**Results for crystals of space group P4/mmm that contain nitrogen: calculated volume per atom, density of states near the Fermi level and formation energy**

Calculations with optB88-vdW in VASP 6.6.1 provided the volume per atom, density of states near the Fermi level and formation energy of 7 crystals of space group P4/mmm that contain nitrogen, which are presented in the following table. It should be added that the mean atomic mass follows from the formula alone and is not an outcome of the calculations.

\begin{tabular}{lrrrr}
\hline
crystal & volume per atom (Å³) & mean atomic mass (u) & DOS within 0.2 eV of the Fermi level (states/eV per atom) & formation energy (eV/atom) \\
\hline
TaCrN2 & 10.000 & 65 & 0.47 & -0.89 \\
TiNbN2 & 10.394 & 42 & 0.49 & -1.50 \\
ZrHf3N4 & 11.769 & 85 & 0.31 & -1.97 \\
TaWN2 & 10.601 & 98 & 0.56 & -0.46 \\
Hf3TiN4 & 11.234 & 80 & 0.37 & -1.95 \\
TaVN2 & 9.996 & 65 & 0.68 & -1.14 \\
Hf3TaN4 & 11.432 & 97 & 0.31 & -1.73 \\
\hline
\end{tabular}

The largest volume per atom in the table belongs to ZrHf3N4, with 11.769 Å³. At the other end of the range lies TaVN2, with 9.996 Å³. In the majority of cases, the crystals of higher density of states near the Fermi level are those of smaller volume per atom. One departure from the trend concerns TaWN2 and TaCrN2. With 0.56 states/eV per atom against 0.47 states/eV per atom, TaWN2 has the higher density of states near the Fermi level, but its volume per atom (10.601 Å³) is larger than that of TaCrN2 (10.000 Å³). The mean volume per atom is 11.478 Å³ for the 3 entries that contain hafnium and 10.248 Å³ for all other entries.